**Computed band gap and ionisation energy in films with (001) faces**

I ran PBEsol calculations in GPAW for 10 films with (001) faces. The table gives the resulting band gap and ionisation energy for each of them.

\begin{tabular}{lrrrr}
\hline
crystal & crystal structure & film & band gap (eV) & ionisation energy (eV) \\
\hline
SiGeSn(001) & C2/m & 10.7 Å, H-capped & 0.2 & 4.217 \\
Si(001) & diamond & 21.7 Å, H-capped & 0.7 & 4.760 \\
PtS2(001) & Pnnm & 3.7 Å & 0.8 & 4.797 \\
Na3SbSe4(001) & I-43m & 18.5 Å & 1.0 & 5.625 \\
MgZnO2(001) & I4\_1/amd & 4.3 Å & 1.3 & 4.612 \\
NaHS(001) & P2\_1/m & 11.6 Å & 3.1 & 5.161 \\
MgO(001) & rock salt & 12.6 Å & 3.7 & 5.268 \\
LaNbO4(001) & I4\_1/a & 8.6 Å & 3.9 & 6.884 \\
KI(001) & – & 10 Å, K at the surface & 4.0 & 5.712 \\
SrF2(001) & Pnma & 14.8 Å & 6.2 & 7.229 \\
\hline
\end{tabular}

The ionisation energy ranges from 4.217 eV for SiGeSn(001) up to 7.229 eV for SrF2(001). Crystals with a higher ionisation energy mostly have a larger band gap as well. Not every pair fits. The band gap of PtS2(001) is smaller than that of MgZnO2(001) (0.8 eV against 1.3 eV), although the ionisation energy of PtS2(001) is higher (4.797 eV against 4.612 eV). Another pair that breaks the pattern is Na3SbSe4(001) and NaHS(001). Of the two, Na3SbSe4(001) has the higher ionisation energy (5.625 eV against 5.161 eV), but its band gap of 1.0 eV is smaller than the 3.1 eV found for NaHS(001). The ionisation energy of Na3SbSe4(001) (5.625 eV) is close to that of KI(001) (5.712 eV). Their band gaps, 1.0 eV and 4.0 eV, differ clearly.